# Band gaps in a set of crystals of space group Imm2

The table covers 7 crystals of space group Imm2. Its columns give the band gaps, computed with r2SCAN+rVV10 in VASP 6.6.1. The structures were relaxed beforehand with PBE+D3(BJ). Mean atomic mass comes from the chemical formula alone. No calculation was needed for it.

```json
[
  {"crystal": "GaB3P2N2", "mean atomic mass (u)": 24.0, "band gap (eV)": 1.539},
  {"crystal": "AlB3P2N2", "mean atomic mass (u)": 18.7, "band gap (eV)": 1.287},
  {"crystal": "Zn2CdSnO4", "mean atomic mass (u)": 53.2, "band gap (eV)": 0.613},
  {"crystal": "InB3P2N2", "mean atomic mass (u)": 29.7, "band gap (eV)": 0.507},
  {"crystal": "Nb2TeS3", "mean atomic mass (u)": 68.3, "band gap (eV)": 0.000},
  {"crystal": "NbWMo2S8", "mean atomic mass (u)": 60.4, "band gap (eV)": 0.000},
  {"crystal": "V2TeS3", "mean atomic mass (u)": 54.3, "band gap (eV)": 0.000}
]
```

Down one group the band gap follows no single direction: AlB3P2N2 1.287 eV, GaB3P2N2 1.539 eV, InB3P2N2 0.507 eV. Here mean atomic mass and band gap mostly move in opposite directions. A higher mean atomic mass usually comes with a smaller band gap. GaB3P2N2 is an exception. Its mean atomic mass is higher than that of AlB3P2N2 (24.0 u against 18.7 u). Yet its band gap is larger: 1.539 eV against 1.287 eV. The mean band gap is 0.000 eV for the 3 crystals that contain sulfur, and 0.986 eV for the rest.